### Computed values of maximum atomic spin moment and density of states near the Fermi level for point defects in crystals that contain iron

Using optB88-vdW in SIESTA, the maximum atomic spin moment and density of states near the Fermi level were calculated for 8 point defects in crystals that contain iron, and these values make up the table below. All calculations were done on structures that had previously been relaxed with PBEsol.

```
crystal    crystal structure                                         defect  max. spin moment of an atom (μB)  DOS within 0.4 eV of the Fermi level (states/eV per atom)
FeNi3             Cu3Au type                     Hf-doped, cell of 32 atoms                               2.8                                                       0.90
Fe3Co2Ni              P4/mmm            Co-on-Ni antisite, cell of 24 atoms                               2.7                                                       1.01
Fe2Co3Ni3              P-4m2                                       8.33% Li                               2.6                                                       0.90
Fe5Ni3                  C222  20% Zn, +2% biaxial strain in the (001) plane                               2.5                                                       0.92
Fe2P                   P-62m      P vacancy (site 2 of 2), cell of 26 atoms                               2.2                                                       0.92
MnFe2NiB2               Fmm2                     Cu-doped, cell of 36 atoms                               2.1                                                       0.75
Fe3N                  P6_322               C interstitial, cell of 25 atoms                               2.0                                                       0.92
Fe3C                    Pnma                                          25% B                               2.0                                                       0.96
```

There is no clear link between the maximum atomic spin moment and the density of states near the Fermi level in the data collected here.